Calculations with PBE in CP2K supplied the density, formation energy and minimum optical phonon frequency for the 10 crystals of three elements listed here.

\begin{tabular}{lrrrr}
\hline
crystal & structure & density (g/cm³) & formation energy (eV/atom) & min. optical phonon at Γ (cm⁻¹) \\
\hline
RbTaO3 & Amm2 & 7.623 & -2.631 & 88 \\
Ti2GeO6 & C2 & 2.774 & -2.494 & 83 \\
Sr2Br2O & Cmmm & 4.225 & -2.275 & -31 \\
CaHfS3 & P3m1 & 4.683 & -1.627 & 96 \\
LiAg3O2 & R-3m & 5.901 & -0.512 & 58 \\
Al3SbAs2 & I-4m2 & 3.788 & -0.369 & 73 \\
CoPd2Si6 & Immm & 5.400 & -0.244 & 89 \\
Hg5Se3S2 & I-4m2 & 7.385 & -0.177 & 20 \\
HgAsSe2 & R-3m & 7.525 & -0.047 & 58 \\
Rb2PtSi2 & P-3m1 & 3.343 & -0.023 & 15 \\
\hline
\end{tabular}

The density ranges from 2.774 g/cm³ for Ti2GeO6 to 7.623 g/cm³ for RbTaO3. No consistent connection between minimum optical phonon frequency and density can be read from these values. Where the table lists a negative phonon frequency, the value is in fact imaginary. The structure in this form is therefore not stable.